## Table of band gap and formation energy for crystals that contain lutetium

Listed here are 14 crystals that contain lutetium with their band gap and formation energy. The values were calculated with r2SCAN, using GPAW 26.7.0.

```
crystal             band gap (eV)  formation energy (eV/atom)
Lu2MgC2 (P-3m1)             0.000                      -0.181
LuYMgOs (F-43m)             0.000                      -0.190
LaLuB4C4 (P4/m)             0.000                      -0.509
LuI2 (fluorite)             0.000                      -1.060
LuPtSn (P-62m)              0.000                      -1.132
Na3CaLuSe4 (P-43m)          2.909                      -1.449
LuScAl2S6 (P2_1/c)          1.228                      -1.618
LaLu2ScS6 (Pmn2_1)          2.281                      -2.319
Lu2S3 (R-3c)                2.884                      -2.348
LuHfNO2 (Pmma)              1.500                      -2.637
La2LuAlO6 (P4/mmm)          1.633                      -3.434
Lu2Y2SO5 (C2)               4.152                      -3.497
LuScTi2O7 (C2/m)            4.174                      -3.566
LuYSc2O6 (R32)              4.218                      -3.734
```

A higher formation energy generally goes with a smaller band gap in this table, with some exceptions. Compared with LuHfNO2, Na3CaLuSe4 has the higher formation energy (-1.449 eV/atom against -2.637 eV/atom) and yet the larger band gap (2.909 eV against 1.500 eV). A mean band gap of 3.135 eV is found for the 5 crystals that contain oxygen, and one of 1.034 eV for the remainder. La2LuAlO6 and Lu2Y2SO5 have almost the same formation energy (-3.434 eV/atom and -3.497 eV/atom), but their band gaps differ clearly: 1.633 eV against 4.152 eV.